# Formation energy, density and mean nearest-neighbour distance of crystals that contain niobium

The table below lists formation energy, density and mean nearest-neighbour distance for 15 crystals that contain niobium, all calculated with PBEsol in the unnamed plane-wave code.

```
crystal            formation energy (eV/atom)  density (g/cm³)  mean nearest-neighbour distance (Å)
Ta2Nb (CdI2 type)                      −0.003           14.283                               2.8220
TaNbAl6 (Cmmm)                         −0.378            5.792                               2.7041
Ta8Nb2Ge5 (C2/m)                        0.035           12.468                               2.6249
TiNbWSi6 (P2)                          −0.594            6.592                               2.5286
TiNbAl2Co8 (P3m1)                      −0.316            7.872                               2.4150
Zr3NbN4 (P4/mmm)                       −1.735            7.650                               2.2312
NbV2C (Cmcm)                           −0.418            7.407                               2.2298
Hf2Ti2NbC5 (Imm2)                      −0.880            9.069                               2.2139
Ta4Nb3MoC6 (Pm)                        −0.586           11.577                               2.1648
NbMo3N4 (C2/m)                         −0.751            9.082                               2.1588
HfTiNbN3 (Imm2)                        −1.656            9.552                               2.1582
Ta4NbMo3C6 (Pm)                        −0.441           11.920                               2.1426
ErNbO4 (I-4m2)                         −2.993            6.247                               2.0050
NbWO4 (Cmmm)                           −2.256            8.344                               1.9901
NbVIr2O8 (Immm)                        −1.706            8.528                               1.9602
```

- Crystals with a larger mean nearest-neighbour distance tend to have a higher formation energy as well.
- Against the trend, Zr3NbN4 combines a larger mean nearest-neighbour distance than Ta4NbMo3C6 (2.2312 Å versus 2.1426 Å) with a lower formation energy (−1.735 eV/atom versus −0.441 eV/atom).
- The formation energy ranges from −2.993 eV/atom for ErNbO4 to 0.035 eV/atom for Ta8Nb2Ge5.

Calculations of this kind do not show whether all of these crystals can be made, and some exist only on paper.